The table gives calculated values for 10 point defects in crystals that contain germanium. It shows the maximum shift of a host atom, gap between filled and empty levels, defect formation energy and outward shift of the neighbours. We used PBE in Quantum ESPRESSO for all of them.

```
crystal	crystal structure	defect	max. shift of a host atom (Å)	gap between filled and empty levels (eV)	defect formation energy (eV)	mean outward shift of neighbours (Å)
Si3Ge3N8	Cc	N vacancy (site 4 of 8), cell of 27 atoms	0.159	0.22	4.066	-0.072
Mg2TiGeO6	R3	Mg vacancy (site 2 of 2), cell of 39 atoms	0.195	0.11	8.521	0.137
SiGeO4	Cmmm	Si-on-Ge antisite, cell of 24 atoms	0.089	2.81	-2.961	-0.069
Si3Ge5	P-43m	Si-on-Ge antisite (next to 4 Ge), cell of 32 atoms	0.046	0.36	-0.026	-0.046
GeO2	Pa-3	Ge vacancy, cell of 23 atoms	0.170	0.00	5.014	0.158
SiGeSn2	R3m	Sn-on-Si antisite, cell of 28 atoms	0.173	0.00	-0.158	0.169
Si5Ge2	R3m	Ge vacancy (site 3 of 4), cell of 41 atoms	0.392	0.00	3.187	-0.335
Si3GeSn2N8	Pm	N vacancy (site 2 of 8), cell of 27 atoms	0.218	0.00	3.229	-0.036
TiPtGe	half-Heusler	Ti vacancy, cell of 23 atoms	0.043	0.00	3.996	0.007
Zr3Ge3N8	C2	Ge vacancy (site 2 of 2), cell of 27 atoms	1.089	0.41	4.452	0.232
```

For these crystals, the maximum shift of a host atom does not follow the gap between filled and empty levels in any clear way. Of the crystals in the table, 3 contain oxygen. On average, their gap between filled and empty levels is 0.97 eV. For the remaining ones it is 0.14 eV.